Crystals of space group Immm and their computed volume per atom and density

This table covers 8 crystals of space group Immm. The columns give volume per atom and density, calculated with MACE-MPA-0 using MACE. The mean atomic mass column is derived from the formula alone.

\begin{tabular}{lrrr}
\hline
crystal & volume per atom (Å³) & density (g/cm³) & mean atomic mass (u) \\
\hline
Pb3TeSe2 & 32.0 & 7.838 & 151.2 \\
Ag8S & 20.1 & 8.232 & 99.4 \\
ZrTa2C3 & 11.7 & 11.557 & 81.5 \\
Co4Pd & 12.0 & 9.489 & 68.4 \\
Ta2NbV2C5 & 10.5 & 9.788 & 61.7 \\
Ir3SiO8 & 10.4 & 9.779 & 61.1 \\
Mn2Co3 & 11.1 & 8.590 & 57.3 \\
ZrTiGe2O8 & 10.9 & 5.239 & 34.4 \\
\hline
\end{tabular}

Sorting by the mean atomic mass roughly sorts the crystals by the volume per atom as well, in the same direction. Ta2NbV2C5 and Mn2Co3 go against the tendency. The mean atomic mass is higher for Ta2NbV2C5, at 61.7 u against 57.3 u. Its volume per atom is still smaller, at 10.5 Å³ against 11.1 Å³. Pb3TeSe2 has the largest volume per atom in the table, at 32.0 Å³. Ir3SiO8 has the smallest, at 10.4 Å³.